### Crystals of space group P3m1 that contain sulfur and their minimum direct gap and effective electron mass

Below, 14 crystals of space group P3m1 that contain sulfur are listed together with their minimum direct gap and effective electron mass. All values were obtained from calculations with PBEsol in Quantum ESPRESSO.

```
crystal       minimum direct gap (eV)  electron mass (mₑ)
Zn2Cd2Te2SeS                     0.59               0.088
CaZn2SeS2                        1.60               0.165
Mg6TeS5                          1.07               0.243
Mg3CdSeS3                        2.04               0.210
KLiS2                            1.34               0.600
Zn2HgS3                          0.62               0.097
Mg6Cd2Se3S5                      1.32               0.208
InBiS2                           1.64               0.951
HgPbSeS                          0.73               0.213
Zn5PbS6                          1.13               0.816
Zn6Cd2Se3S5                      0.75               0.120
BeHgS2                           0.71               0.132
BaTiS3                           0.84               0.814
ZnHgPbS3                         0.68               0.153
```

A general tendency is observed for the effective electron mass and the minimum direct gap to rise together. One departure is seen for Zn5PbS6, whose effective electron mass of 0.816 mₑ is larger than the 0.210 mₑ of Mg3CdSeS3, while its minimum direct gap of 1.13 eV is smaller than the 2.04 eV of Mg3CdSeS3. Nearly equal effective electron mass (0.210 mₑ for Mg3CdSeS3, 0.213 mₑ for HgPbSeS) does not imply similar minimum direct gap here, as the values of 2.04 eV and 0.73 eV show.